For this exercise we took 10 films that contain tantalum and calculated their mean nearest-neighbour distance and surface energy with MACE-MPA-0, using MACE. The results are in the table.

```
crystal         crystal structure    film  mean nearest-neighbour distance (Å)  surface energy (J/m²)
TaW(100)                     Cmmm  11.3 Å                                2.748                    3.3
TaNb5N6(10-10)              P-62m   4.4 Å                                2.104                    2.5
ScTaN2(11-20)            P6_3/mmc   6.1 Å                                2.093                    2.4
TiTaSi2(100)                 Cmmm  10.5 Å                                2.593                    2.0
TaVN2(100)                   Imm2   7.2 Å                                2.039                    2.0
HfTa2C3(010)                 Immm   9.0 Å                                2.191                    2.0
TaSiC2(11-20)                 R3m   6.4 Å                                1.881                    1.7
LuTaO4(010)                  C2/c  10.9 Å                                1.942                    1.3
LiTaO3(11-20)                 R3c   7.7 Å                                1.911                    1.2
TaWN2(11-20)                 P3m1   9.0 Å                                1.975                    1.0
```

As a rule, a higher surface energy went along with a larger mean nearest-neighbour distance in this table. The rule was a tendency, and it had exceptions. The trend breaks for TaSiC2(11-20) and TaWN2(11-20). Although the surface energy of TaSiC2(11-20) is higher (1.7 J/m², compared with 1.0 J/m² for TaWN2(11-20)), the mean nearest-neighbour distance of TaSiC2(11-20) is smaller (1.881 Å, compared with 1.975 Å). The surface energy was highest for TaW(100) at 3.3 J/m² and lowest for TaWN2(11-20) at 1.0 J/m².